**Table: elastic constant C11, elastic constant C13 and density of crystals that contain iridium**

For 17 crystals that contain iridium, the table lists elastic constant C11, elastic constant C13 and density. These are calculated values, obtained with MACE-MPA-0 in MACE 0.3.16.

```
crystal       structure  C11 (GPa)  C13 (GPa)  density (g/cm³)
Co8Pd3Ir3          P3m1        393      114.0           12.588
TiIr2W           P4/mmm        489      171.1           17.187
Ni2Ir2SiGe        P-6m2        359      174.0           13.180
Mn2Pt3Ir3B2        P4mm        409      130.6           15.319
Al5Ni2IrRu2        P4mm        314      130.8            8.251
TaIr2Mo5          P-4m2        438      172.3           13.906
Ga2Fe3Co3Ir2       P4mm        293      172.3           11.339
Ti4Ni3Ir         P4/mmm        148      153.8            8.265
Al6CuIr           P-6m2        127       55.0            5.611
NiIrRuSi6          P3m1        189      151.7            6.481
Al2Ir            P4/mmm        308       79.7            8.009
TaAl2Ir           I-4m2        267      183.2           11.554
Co2Ir            I4/mmm        459      195.5           13.928
LaIrPb2O6           R-3        110       58.8            9.012
CoNiIrSi6          I4mm        245      160.4            6.319
TiCo3Ir3Mo        P-4m2        419      198.6           13.991
CoNi2Ir3Si3        P3m1        273      160.2           11.082
```

The elastic constant C11 is highest for TiIr2W, at 489 GPa, and lowest for LaIrPb2O6, at 110 GPa. Broadly, the higher the density, the higher the elastic constant C11, though the rule is not strict.

TaAl2Ir goes against this: its density is higher than that of Al5Ni2IrRu2 (11.554 g/cm³ against 8.251 g/cm³), yet its elastic constant C11 is lower (267 GPa against 314 GPa). Although Al5Ni2IrRu2 and Ti4Ni3Ir share nearly the same density, 8.251 g/cm³ against 8.265 g/cm³, the elastic constant C11 of Al5Ni2IrRu2 is 314 GPa and that of Ti4Ni3Ir is 148 GPa, a clear difference.